Calculations with PBE+D3(BJ) in VASP gave defect formation energy and gap between filled and empty levels for 8 point defects in crystals that contain tellurium. The table collects the results.

| crystal | crystal structure | defect | defect formation energy (eV) | gap between filled and empty levels (eV) |
|---|---|---|---|---|
| BiSb3Te3Se3 | R3m | Bi-on-Sb antisite (site 2 of 3), cell of 30 atoms | -0.36 | 0.04 |
| Ga5In3Te3Se5 | P3m1 | In-on-Ga antisite (site 2 of 5), cell of 48 atoms | 0.06 | 0.04 |
| Ga4TeSe3 | P3m1 | Ga vacancy (site 3 of 4), cell of 31 atoms | 2.45 | 0.00 |
| W4TeSe7 | P3m1 | Se vacancy (site 2 of 7), cell of 35 atoms | 3.11 | 0.55 |
| Ga4TeSe2S | P3m1 | Ga vacancy (site 4 of 4), cell of 31 atoms | 2.46 | 0.00 |
| Sb2Te2Se | Cm | Te-on-Se antisite (6-fold site), cell of 30 atoms | 0.39 | 0.12 |
| WMoTe2S2 | P3m1 | W-on-Mo antisite (next to 6 S), cell of 36 atoms | 0.16 | 0.00 |
| BiSb3Te4S2 | R3m | S-on-Te antisite (site 3 of 4), cell of 30 atoms | -0.25 | 0.35 |

The 3 crystals that contain gallium have a mean gap between filled and empty levels of 0.01 eV. For the others the mean is 0.21 eV. The defect formation energy does not follow the gap between filled and empty levels in any clear way here. All defects here carry no charge. Atoms are exchanged with the pure elements in the energy reference.